For 13 crystals that contain arsenic, the density, Fermi velocity, volume per atom and density of states near the Fermi level were calculated with PBEsol, using VASP 6.6.1, and the results are collected in the following table.

```
crystal     structure  density (g/cm³)  mean Fermi velocity (×10⁵ m/s)  volume per atom (Å³)  DOS within 0.2 eV of the Fermi level (states/eV per atom)
Nb2AsP          P-6m2             7.42                            3.14                 16.32                                                       0.22
BSbAsP            R3m             5.48                           12.80                 18.07                                                       0.23
Zn2AsH         P4/mmm             6.15                            8.94                 13.96                                                       0.26
GeAs        rock salt             6.40                           14.52                 19.16                                                       0.35
GaInSbAs         C2/m             7.05                           10.39                 22.45                                                       0.38
GaBSbAs          Immm             6.34                            9.43                 18.14                                                       0.41
BiAs      zinc blende             6.55                            6.06                 35.99                                                       0.47
AuAsPCl           R3m             6.51                            5.53                 21.57                                                       0.47
InAs           P4/mmm             6.81                           10.95                 23.14                                                       0.51
Al2SbAs        P4/mmm             5.00                            6.46                 20.81                                                       0.51
AsTe        rock salt             6.72                           15.17                 25.02                                                       0.52
AlWAsC           P3m1             7.79                            6.57                 15.86                                                       0.53
VMnAsP           P3m1             6.55                            2.27                 13.42                                                       0.71
```

Of the crystals listed, VMnAsP has the highest density of states near the Fermi level, 0.71 states/eV per atom, and Nb2AsP the lowest, 0.22 states/eV per atom. For this set, the density of states near the Fermi level and the density appear to be unrelated. The density of states near the Fermi level of Al2SbAs, 0.51 states/eV per atom, lies close to that of AsTe, 0.52 states/eV per atom. The density, however, is 5.00 g/cm³ for Al2SbAs and 6.72 g/cm³ for AsTe.